Calculated values of formation energy, density of states near the Fermi level and density are given for 7 crystals that contain cadmium. The calculations used r2SCAN in VASP.

| crystal | structure | formation energy (eV/atom) | DOS within 0.2 eV of the Fermi level (states/eV per atom) | density (g/cm³) |
|---|---|---|---|---|
| Cd4HgO5 | I4/m | -1.056 | 0.14 | 9.01 |
| Mg2CdBi2 | P-3m1 | -0.149 | 0.18 | 6.69 |
| Cd3BiSbAs2 | P-6m2 | 0.138 | 0.19 | 5.70 |
| CdPt | P4/mmm | -0.382 | 0.26 | 14.90 |
| Cd7Sn | P4/mmm | 0.060 | 0.35 | 8.36 |
| CdSb | P4/mmm | 0.120 | 0.45 | 6.98 |
| TiCd | R-3m | 0.102 | 0.81 | 7.07 |

The highest density belongs to CdPt and the lowest density to Cd3BiSbAs2. On the whole, the formation energy falls as the density rises. For TiCd and Mg2CdBi2 the order is different: TiCd has the higher density (7.07 g/cm³ versus 6.69 g/cm³), while its formation energy (0.102 eV/atom) is higher than that of Mg2CdBi2 (-0.149 eV/atom).